This table holds calculated volume per atom and formation energy for 7 crystals of space group P1 that contain selenium. I ran the calculations in UPET at the PET-MAD-S 1.6 level. I did not calculate the mean atomic mass. It follows directly from the formula of each crystal.

\begin{tabular}{lrrr}
\hline
crystal & volume per atom (Å³) & formation energy (eV/atom) & mean atomic mass (u) \\
\hline
Zn3Cd3Te4SeS & 29.00 & -0.636 & 96.23 \\
ZnAg2GeTe2Se2 & 27.60 & -0.310 & 95.86 \\
ZnAu2GeTe2Se2 & 27.49 & -0.223 & 118.14 \\
GeSnSeS3 & 27.22 & -0.416 & 61.08 \\
MgZn3Hg2Se6 & 25.44 & -0.755 & 91.29 \\
ZnCu2GeTe2Se2 & 24.43 & -0.330 & 84.78 \\
Li4Ge2Se5S & 23.12 & -0.925 & 49.99 \\
\hline
\end{tabular}

The volume per atom ranges from 23.12 Å³ for Li4Ge2Se5S to 29.00 Å³ for Zn3Cd3Te4SeS. As a rule, the volume per atom and the mean atomic mass rise together in this table, though not in every case. I note Zn3Cd3Te4SeS and ZnAu2GeTe2Se2 as one departure from the rule. The volume per atom of Zn3Cd3Te4SeS (29.00 Å³) is larger than that of ZnAu2GeTe2Se2 (27.49 Å³), and still its mean atomic mass, 96.23 u, is lower than 118.14 u. Separating out the 4 crystals that contain tellurium gives a mean volume per atom of 27.13 Å³ for them and 25.26 Å³ for the rest. Down the group the volume per atom changes direction along the way: ZnCu2GeTe2Se2 24.43 Å³, ZnAg2GeTe2Se2 27.60 Å³, ZnAu2GeTe2Se2 27.49 Å³.